Calculated density of states near the Fermi level, density and volume per atom of crystals that contain sodium

For 11 crystals that contain sodium, the density of states near the Fermi level, density and volume per atom given below were calculated with PBE+D3(BJ) in CP2K.

```
crystal,structure,DOS within 0.2 eV of the Fermi level (states/eV per atom),density (g/cm³),volume per atom (Å³)
NaSb,zinc blende,1.8,2.989,40.21
NaSb,P6_3/mmc,0.7,3.349,35.89
Na2InSn,P6_3/mmc,0.5,4.073,28.49
NaSb,rock salt,1.0,4.138,29.05
NaIn,R-3m,0.4,4.328,26.44
Na2AgSn,P6_3/mmc,0.5,4.476,25.28
NaIn,Fd-3m,0.2,4.721,24.23
NaZn2Ge2,I4/mmm,0.2,5.224,19.01
NaPbAs,P4/nmm,0.3,5.721,29.52
NaHgAs,P4/nmm,0.1,7.114,23.23
NaPb3,Cu3Au type,0.5,9.296,28.78
```

Ordered by volume per atom, the crystals fall roughly into the same order of density of states near the Fermi level. One departure from this trend concerns NaPbAs and Na2InSn. Although the volume per atom of NaPbAs is larger (29.52 Å³ versus 28.49 Å³), its density of states near the Fermi level is lower (0.3 states/eV per atom versus 0.5 states/eV per atom). Crystals that contain antimony, 3 in number, average 1.2 states/eV per atom in density of states near the Fermi level, while the remainder average 0.3 states/eV per atom. At the top of the density of states near the Fermi level scale stands NaSb (zinc blende) with 1.8 states/eV per atom, at the bottom NaHgAs with 0.1 states/eV per atom. NaSb (rock salt) and NaPbAs are almost alike in volume per atom, at 29.05 Å³ and 29.52 Å³, while their values of density of states near the Fermi level, 1.0 states/eV per atom and 0.3 states/eV per atom, are well apart.